Crystals that contain tungsten: formation energy, longitudinal speed of sound and shear modulus

For 11 crystals that contain tungsten, we calculated the formation energy, longitudinal speed of sound and shear modulus. The calculations used PET-MAD-S 1.6 and were carried out in UPET.

\begin{tabular}{lrrr}
\hline
crystal & formation energy (eV/atom) & longitudinal speed of sound (km/s) & shear modulus (GPa) \\
\hline
W5Se8 (C2/m) & -0.378 & 3.9 & 43.84 \\
HfTiW2Mo2 (Imm2) & -0.083 & 4.7 & 78.20 \\
TaWMoSi6 (Fmm2) & -0.369 & 6.8 & 159.80 \\
Re3WTe4S4 (R3m) & -0.489 & 3.7 & 35.18 \\
W3MoSi7Ge (Pmm2) & -0.286 & 6.7 & 170.61 \\
V3W2C5 (I-4m2) & 0.142 & 6.1 & 56.41 \\
WMoC (P2\_12\_12) & -0.102 & 5.8 & 112.21 \\
Nb2WMo (Cmmm) & -0.041 & 4.6 & 63.63 \\
IrW7 (Pm-3) & -0.009 & 4.7 & 123.44 \\
WMoSi4 (Cmmm) & -0.386 & 7.3 & 176.33 \\
WMoBiP3 (Cm) & -0.099 & 5.4 & 96.36 \\
\hline
\end{tabular}

The longitudinal speed of sound and the shear modulus mostly move together. A higher longitudinal speed of sound usually comes with a higher shear modulus. V3W2C5 and IrW7 break the pattern. The longitudinal speed of sound of V3W2C5, 6.1 km/s, is higher than the 4.7 km/s of IrW7. Even so, its shear modulus is lower: 56.41 GPa against 123.44 GPa. The mean longitudinal speed of sound comes to 6.9 km/s for the 3 crystals that contain silicon. It comes to 4.9 km/s for all the others.